Listed below are 7 crystals that contain lithium together with their Poisson's ratio, longitudinal speed of sound and elastic constant C33. Each value is the result of a PET-OMAD-S calculation performed in UPET.

| crystal | Poisson's ratio | longitudinal speed of sound (km/s) | C33 (GPa) |
|---|---|---|---|
| Li2NbBiO6 (R-3) | 0.250 | 5.914 | 203 |
| Li2ZrF6 (P-31m) | 0.242 | 5.404 | 112 |
| LiInS2 (I-42d) | 0.321 | 4.132 | 55 |
| LiMgSn (P6_3/mmc) | 0.302 | 3.878 | 69 |
| Li3MgCd4 (P-4m2) | 0.299 | 3.620 | 53 |
| LiBr (wurtzite) | 0.378 | 3.056 | 27 |
| Li2InPb (P4/mmm) | 0.289 | 2.828 | 57 |

As a rule, the crystals whose elastic constant C33 is higher are those whose Poisson's ratio is lower. The tendency is not without exceptions. The tendency does not hold for Li2NbBiO6 and Li2ZrF6: with 203 GPa the elastic constant C33 of Li2NbBiO6 is higher than the 112 GPa of Li2ZrF6, while the Poisson's ratio of Li2NbBiO6, 0.250, is higher than that of Li2ZrF6, 0.242. No crystal in the table exceeds the Poisson's ratio of LiBr, which is 0.378, and none falls below that of Li2ZrF6, which is 0.242.